For this exercise we took 7 films with (001) faces and calculated their surface energy and net spin moment per atom with PBE, using FLEUR. The results are in the table.

| crystal | crystal structure | film | surface energy (J/m²) | net moment per atom (μB) |
|---|---|---|---|---|
| Fe2Ni(001) | I4/mmm | 5.6 Å | 2.518 | 2.1 |
| Fe(001) | bcc | 4.2 Å | 2.529 | 2.8 |
| Mn2As(001) | P4/nmm | 6.3 Å | 1.119 | 1.9 |
| NaGdO2(001) | I4_1/amd | 10.6 Å | 0.623 | 1.8 |
| CrTe(001) | rock salt | 14.3 Å | 0.327 | 2.0 |
| Fe4Ni(001) | I4/mmm | 7.1 Å | 2.525 | 2.4 |
| Ni(001) | fcc | 7.0 Å | 2.245 | 0.7 |

The highest surface energy in the table belonged to Fe(001), with 2.529 J/m², and the lowest to CrTe(001), with 0.327 J/m². Next we compared the surface energy with the net spin moment per atom. Crystals with a higher surface energy mostly had a larger net spin moment per atom as well, though not in every case. Not all crystals followed this. Compared with CrTe(001), Ni(001) had a higher surface energy, 2.245 J/m² against 0.327 J/m², and still a smaller net spin moment per atom, 0.7 μB against 2.0 μB. The 3 crystals that contain iron had a mean surface energy of 2.524 J/m². For the other crystals the mean was 1.079 J/m².